Listed below are 12 crystals of space group Cm that contain cobalt together with their formation energy, Debye temperature and bulk modulus. These values were obtained from calculations with PET-OMat-S performed in UPET.

\begin{tabular}{lrrr}
\hline
crystal & formation energy (eV/atom) & elastic Debye temperature (K) & bulk modulus (GPa) \\
\hline
CoRu & 0.1758 & 503.34 & 193.28 \\
Co4NiCu5 & 0.1338 & 387.15 & 167.22 \\
Co2RhIr & 0.0426 & 424.00 & 145.43 \\
FeCo3Ni & 0.0079 & 441.06 & 170.17 \\
Fe6CoNi2Pd2Pt & -0.0561 & 384.33 & 154.35 \\
Fe3CoPt3 & -0.1301 & 289.40 & 152.08 \\
Zr2TaCo3 & -0.1489 & 231.99 & 148.60 \\
MnCoNi2B2 & -0.2552 & 553.44 & 218.05 \\
CoNi7SiGe7 & -0.3080 & 363.10 & 139.92 \\
Al2Co4SiGe3 & -0.3499 & 455.12 & 147.50 \\
CoPt6IrSi8 & -0.6703 & 354.26 & 183.52 \\
Hf6CoNi3Si6 & -0.8583 & 388.42 & 166.13 \\
\hline
\end{tabular}

Within this set of crystals, the Debye temperature and the formation energy showed no clear connection. Separating the 4 crystals that contain silicon from the others gave a mean formation energy of -0.5466 eV/atom for the former and -0.0288 eV/atom for the latter.